The following 6 films with (110) faces were calculated with PET-OMat-S, using UPET 0.3.1. For each crystal the table shows the surface energy and mean nearest-neighbour distance.

```
crystal	crystal structure	film	surface energy (J/m²)	mean nearest-neighbour distance (Å)
SnS2(110)	I-42d	8.1 Å	0.49	2.358
ZrHfNbN3(110)	I4mm	8.9 Å	1.15	2.193
GaFe2Co3(110)	P4/mmm	6.0 Å	1.97	2.417
WMo3(110)	Cmme	6.5 Å	3.08	2.592
AgGaS2(110)	I-42d	4.1 Å	0.28	2.286
CuCl(110)	zinc blende	9.4 Å	0.01	2.274
```

The mean nearest-neighbour distance ranges from 2.193 Å for ZrHfNbN3(110) to 2.592 Å for WMo3(110). The surface energy and the mean nearest-neighbour distance tend to go together in this table: a higher surface energy usually comes with a larger mean nearest-neighbour distance. Compare ZrHfNbN3(110) with AgGaS2(110). Although ZrHfNbN3(110) has the higher surface energy (1.15 J/m² versus 0.28 J/m²), its mean nearest-neighbour distance of 2.193 Å is smaller than the 2.286 Å of AgGaS2(110).